# A look at gap between filled and empty levels and defect formation energy in point defects in crystals that contain zinc

For 10 point defects in crystals that contain zinc, the gap between filled and empty levels and defect formation energy listed here come from calculations with PBEsol, carried out in VASP.

```
crystal      crystal structure                                                       defect  gap between filled and empty levels (eV)  defect formation energy (eV)
ZnSiN2                    R-3m                                 Si vacancy, cell of 27 atoms                                     0.000                           7.6
Zn2CdSeS2                 P3m1                                 Se vacancy, cell of 23 atoms                                     1.238                           3.5
Mg3Zn2S5                I4/mmm          S vacancy (next to 5 Mg and 1 Zn), cell of 49 atoms                                     0.117                           3.3
Zn2InCuSe4               I-42m                                 In vacancy, cell of 31 atoms                                     0.000                           3.0
Mg3ZnO4                  Pm-3m                          Zn-on-Mg antisite, cell of 32 atoms                                     2.091                           2.9
ZnPt3O6                   Cmmm                   Pt vacancy (4-fold site), cell of 29 atoms                                     0.000                           2.6
MgZn2SeS2                 P3m1                            Se interstitial, cell of 25 atoms                                     1.587                           2.1
Mg2ZnCd2Te5                 Cm            Zn-on-Cd antisite (site 1 of 2), cell of 30 atoms                                     1.311                           0.0
InGaZnO4                   R3m                          Ga-on-Zn antisite, cell of 28 atoms                                     0.000                          -0.3
ZnCd5Te3Se3                 Cm  Se-on-Te antisite (next to 3 Cd and 1 Zn), cell of 36 atoms                                     0.360                          -0.4
```

A mean gap between filled and empty levels of 1.276 eV for the 4 crystals that contain magnesium stands against 0.266 eV for all the others. In this set of crystals, the gap between filled and empty levels does not appear to depend in any clear way on the defect formation energy. All defects are taken as neutral, with energies given for atoms exchanged with the pure elements.